## On the maximum gap near the Fermi level and substitution energy of point defects in crystals that contain carbon

Here I collect 9 point defects in crystals that contain carbon together with their maximum gap near the Fermi level and substitution energy. All values come from my own PBEsol calculations in ABINIT 10.8.3.

\begin{tabular}{lrrrr}
\hline
crystal & crystal structure & defect & max. gap near the Fermi level (eV) & substitution energy (eV) \\
\hline
C & I4\_1/amd & P-doped, −1\% biaxial strain in the (001) plane, cell of 32 atoms & 3.1 & 6.566 \\
Si8Ge3C5 & P-4 & As-doped, cell of 32 atoms & 0.2 & -0.213 \\
SiCO4 & C222\_1 & Ga-doped, cell of 24 atoms & 5.8 & 0.286 \\
Si5PbC6 & Cm & Ge-doped, cell of 24 atoms & 0.7 & 1.068 \\
TiSiC2 & P6\_3mc & Zr-doped, cell of 32 atoms & 1.0 & 0.482 \\
SiC & P3m1 & N-doped, cell of 40 atoms & 1.2 & -0.685 \\
SiSnC2 & P3m1 & Ge-doped, cell of 36 atoms & 0.7 & 0.917 \\
Si4SnC5 & P3m1 & Ga-doped, cell of 30 atoms & 1.2 & 2.003 \\
SiSn3C4 & P-43m & P-doped, cell of 32 atoms & 1.2 & 0.473 \\
\hline
\end{tabular}

The substitution energy ranges from -0.685 eV for N-doped SiC up to 6.566 eV for P-doped C. I can make out no clear relation between maximum gap near the Fermi level and substitution energy in this table. Every defect considered is neutral, and I measure its energy against the pure elements as the source and sink of atoms.